# Maximum atomic spin moment and electron affinity for films with (11-20) faces

For 7 films with (11-20) faces, the table reports maximum atomic spin moment and electron affinity. All entries come from LDA calculations run in CP2K. Before the calculations, each structure was relaxed with PBEsol.

\begin{tabular}{lrrrr}
\hline
crystal & crystal structure & film & max. spin moment of an atom (μB) & electron affinity (eV) \\
\hline
MnSiSb2(11-20) & P3m1 & 4.0 Å & 4.709 & 4.8 \\
MnHgTeSe(11-20) & P3m1 & 8.8 Å & 4.737 & 4.8 \\
MnZnSe2(11-20) & P3m1 & 6.1 Å & 4.753 & 4.6 \\
MnCdSeS(11-20) & R3m & 3.8 Å & 4.594 & 4.4 \\
VTl2CS(11-20) & P-6m2 & 3.5 Å & 1.305 & 3.6 \\
KTiSe2(11-20) & R3m & 3.7 Å & 1.124 & 3.4 \\
KTiPBr(11-20) & R3m & 3.8 Å & 1.095 & 3.1 \\
\hline
\end{tabular}

MnZnSe2(11-20) has the largest maximum atomic spin moment in the table, at 4.753 μB, and KTiPBr(11-20) the smallest, at 1.095 μB. As a rule, though not always, the entries with a larger electron affinity also show a larger maximum atomic spin moment.

For MnSiSb2(11-20) (electron affinity 4.8 eV, maximum atomic spin moment 4.709 μB) and MnZnSe2(11-20) (electron affinity 4.6 eV, maximum atomic spin moment 4.753 μB), the tendency fails: the larger electron affinity belongs to MnSiSb2(11-20), yet its maximum atomic spin moment is smaller. The 4 crystals that contain manganese have a mean maximum atomic spin moment of 4.698 μB, the others one of 1.175 μB.